**Calculated mean nearest-neighbour distance and minimum direct gap of films with (11-20) faces**

We calculate the mean nearest-neighbour distance and minimum direct gap of 13 films with (11-20) faces with r2SCAN+D3(BJ) in the unnamed code, and the table below gives the results.

<table>
<tr><th>crystal</th><th>crystal structure</th><th>film</th><th>mean nearest-neighbour distance (Å)</th><th>minimum direct gap (eV)</th></tr>
<tr><td>KClO3(11-20)</td><td>R3m</td><td>17.1 Å</td><td>1.76</td><td>5.6</td></tr>
<tr><td>ZnGeO3(11-20)</td><td>R-3</td><td>5.0 Å</td><td>1.85</td><td>2.7</td></tr>
<tr><td>MgTiO3(11-20)</td><td>R3c</td><td>5.1 Å</td><td>1.85</td><td>3.8</td></tr>
<tr><td>CuScO2(11-20)</td><td>P6_3/mmc</td><td>8.1 Å</td><td>1.87</td><td>2.5</td></tr>
<tr><td>ScInCu2O4(11-20)</td><td>P-3m1</td><td>4.9 Å</td><td>1.87</td><td>0.8</td></tr>
<tr><td>Y2ScAlO6(11-20)</td><td>P-6m2</td><td>7.1 Å</td><td>1.96</td><td>3.7</td></tr>
<tr><td>Li5NCl2(11-20)</td><td>R-3m</td><td>5.4 Å</td><td>2.09</td><td>1.9</td></tr>
<tr><td>InBiO3(11-20)</td><td>R3c</td><td>8.8 Å</td><td>2.11</td><td>2.6</td></tr>
<tr><td>LiCuS(11-20)</td><td>P6_3/mmc</td><td>5.8 Å</td><td>2.26</td><td>2.6</td></tr>
<tr><td>GaInS3(11-20)</td><td>R3c</td><td>6.4 Å</td><td>2.32</td><td>1.7</td></tr>
<tr><td>GaInP2(11-20)</td><td>P3m1</td><td>6.0 Å</td><td>2.38</td><td>1.6</td></tr>
<tr><td>AlInBiAs(11-20)</td><td>R3m</td><td>20.1 Å</td><td>2.56</td><td>0.5</td></tr>
<tr><td>NaAuSe(11-20)</td><td>P6_3/mmc</td><td>6.6 Å</td><td>2.61</td><td>1.5</td></tr>
</table>

As a tendency, the table pairs a larger minimum direct gap with a smaller mean nearest-neighbour distance. The tendency does not hold for LiCuS(11-20) and ScInCu2O4(11-20). Although LiCuS(11-20) has the larger minimum direct gap of the two, 2.6 eV against 0.8 eV, its mean nearest-neighbour distance of 2.26 Å is larger than the 1.87 Å of ScInCu2O4(11-20). We split the table into the 5 crystals that contain indium and the others. The mean minimum direct gap is 1.4 eV for the first group and 3.0 eV for the second. KClO3(11-20) has the largest minimum direct gap in the table, 5.6 eV, and AlInBiAs(11-20) has the smallest minimum direct gap, 0.5 eV.